### Minimum direct gaps for crystals of three elements

Calculations with LAK in VASP 6.6.1 gave the minimum direct gaps shown here. The set covers 8 crystals of three elements. Geometry relaxation was done separately, using PBEsol. The column of mean atomic mass needs no calculation. The formula fixes it.

| crystal | mean atomic mass (u) | minimum direct gap (eV) |
|---|---|---|
| TlBiTe2 (R-3m) | 167.1 | 0.617 |
| Pb3Se2S (P-3m1) | 135.3 | 0.924 |
| NaAgO (I4/mmm) | 49.0 | 1.875 |
| HfSn3O8 (P2/m) | 55.2 | 2.589 |
| CdTiO3 (R-3) | 41.7 | 3.785 |
| Si2SnO6 (C222) | 30.1 | 3.876 |
| TiZnO3 (C2/m) | 32.2 | 4.091 |
| Zr3HfO8 (Amm2) | 48.3 | 4.918 |

In most cases, where the minimum direct gap is larger, the mean atomic mass is lower. Not all pairs follow the trend. Zr3HfO8 has a larger minimum direct gap than Si2SnO6 (4.918 eV vs. 3.876 eV). Its mean atomic mass is higher, though: 48.3 u vs. 30.1 u. Top of the range in minimum direct gap: Zr3HfO8, 4.918 eV. Bottom: TlBiTe2, 0.617 eV.